For 9 crystals of space group Cm, the density and volume per atom were calculated with PET-OMat-S using UPET 0.3.1, and the results are collected in the table below. Of the quantities tabulated, only the mean atomic mass is obtained from the formula rather than calculated. Calculations of this kind do not show whether all of these crystals can be made, and some exist only on paper.

```json
[
  {"crystal": "Cd4Te3Se", "density (g/cm³)": 5.5, "mean atomic mass (u)": 113.9, "volume per atom (Å³)": 34.7},
  {"crystal": "Ge2SnTe2S", "density (g/cm³)": 5.5, "mean atomic mass (u)": 91.9, "volume per atom (Å³)": 27.7},
  {"crystal": "Zr3Hf3SiC2N3", "density (g/cm³)": 9.3, "mean atomic mass (u)": 75.3, "volume per atom (Å³)": 13.4},
  {"crystal": "Al3Ga5As8", "density (g/cm³)": 4.5, "mean atomic mass (u)": 64.3, "volume per atom (Å³)": 23.7},
  {"crystal": "Si5Ge2Sn3", "density (g/cm³)": 4.2, "mean atomic mass (u)": 64.2, "volume per atom (Å³)": 25.1},
  {"crystal": "AlGa2In2P5", "density (g/cm³)": 4.0, "mean atomic mass (u)": 55.1, "volume per atom (Å³)": 22.9},
  {"crystal": "MgZn2O3", "density (g/cm³)": 4.6, "mean atomic mass (u)": 33.8, "volume per atom (Å³)": 12.3},
  {"crystal": "Si9Ge", "density (g/cm³)": 2.6, "mean atomic mass (u)": 32.5, "volume per atom (Å³)": 20.7},
  {"crystal": "Si8Ge3C5", "density (g/cm³)": 3.8, "mean atomic mass (u)": 31.4, "volume per atom (Å³)": 13.9}
]
```

Taken as a whole, the table suggests that a larger volume per atom usually accompanies a higher mean atomic mass. An exception is Zr3Hf3SiC2N3 compared with AlGa2In2P5: although the mean atomic mass of Zr3Hf3SiC2N3 is higher (75.3 u against 55.1 u), its volume per atom is smaller (13.4 Å³ against 22.9 Å³). Another exception is found in MgZn2O3 and Si8Ge3C5. Although MgZn2O3 has the higher mean atomic mass, at 33.8 u compared with 31.4 u, its volume per atom is smaller, being 12.3 Å³ against 13.9 Å³ for Si8Ge3C5. At 34.7 Å³, the volume per atom of Cd4Te3Se exceeds that of every other entry, and at 12.3 Å³, the volume per atom of MgZn2O3 is below all the rest.